### Calculated change in volume per atom and distance to the site's neighbours for point defects in crystals that contain boron

This section looks at 19 point defects in crystals that contain boron. For each of them, the change in volume per atom and distance to the site's neighbours were calculated with GFN1-xTB, using tblite.

<table>
<tr><th>crystal</th><th>crystal structure</th><th>defect</th><th>change in volume (%)</th><th>mean distance to neighbours (Å)</th></tr>
<tr><td>B5PN4</td><td>R3m</td><td>25% C</td><td>1.43</td><td>1.624</td></tr>
<tr><td>B7P3N4</td><td>R3m</td><td>25% C</td><td>0.83</td><td>1.669</td></tr>
<tr><td>B3PN2</td><td>P3m1</td><td>12.5% O</td><td>3.37</td><td>1.963</td></tr>
<tr><td>B2PN</td><td>P3m1</td><td>S-doped, cell of 48 atoms</td><td>0.64</td><td>1.968</td></tr>
<tr><td>B7PN6</td><td>I-4m2</td><td>7.14% Ge</td><td>8.00</td><td>1.979</td></tr>
<tr><td>B6AsP2N3</td><td>Cm</td><td>Ge-doped, cell of 24 atoms</td><td>1.96</td><td>1.991</td></tr>
<tr><td>GaB5As6</td><td>Cm</td><td>Si-doped, cell of 36 atoms</td><td>-0.18</td><td>2.007</td></tr>
<tr><td>Al2GaBP4</td><td>Pm</td><td>As-doped, cell of 32 atoms</td><td>0.13</td><td>2.082</td></tr>
<tr><td>GaB4P5</td><td>Cm</td><td>Se-doped, cell of 30 atoms</td><td>1.84</td><td>2.214</td></tr>
<tr><td>Al3BAs2P2</td><td>P3m1</td><td>Si-doped, cell of 32 atoms</td><td>2.65</td><td>2.216</td></tr>
<tr><td>B3AsP2</td><td>Pmm2</td><td>Si-doped, cell of 24 atoms</td><td>4.89</td><td>2.217</td></tr>
<tr><td>Ga5InBAs7</td><td>R3m</td><td>5% Be</td><td>-1.59</td><td>2.294</td></tr>
<tr><td>B4AsN3</td><td>Pmm2</td><td>25% Ge</td><td>43.01</td><td>2.297</td></tr>
<tr><td>B5As2N3</td><td>R3m</td><td>25% Sn</td><td>1.65</td><td>2.383</td></tr>
<tr><td>AlGa2BAs4</td><td>P3m1</td><td>Ge-doped, cell of 72 atoms</td><td>0.36</td><td>2.408</td></tr>
<tr><td>BP</td><td>wurtzite</td><td>4.17% Sn</td><td>3.94</td><td>2.449</td></tr>
<tr><td>Ga5BAs6</td><td>P3m1</td><td>Mg-doped, cell of 48 atoms</td><td>1.79</td><td>2.466</td></tr>
<tr><td>Al5B2P7</td><td>Imm2</td><td>In-doped, cell of 28 atoms</td><td>1.79</td><td>2.573</td></tr>
<tr><td>Al5B2As5P2</td><td>R3m</td><td>In-doped, cell of 42 atoms</td><td>0.53</td><td>2.599</td></tr>
</table>

The change in volume per atom ranges from -1.59 % for Ga5InBAs7 with 5% Be up to 43.01 % for B4AsN3 with 25% Ge. Comparing the distance to the site's neighbours with the change in volume per atom does not show a clear pattern in this table. With 2.294 Å and 2.297 Å, Ga5InBAs7 with 5% Be and B4AsN3 with 25% Ge are very close in distance to the site's neighbours. Their change in volume per atom, however, is -1.59 % for Ga5InBAs7 with 5% Be and 43.01 % for B4AsN3 with 25% Ge.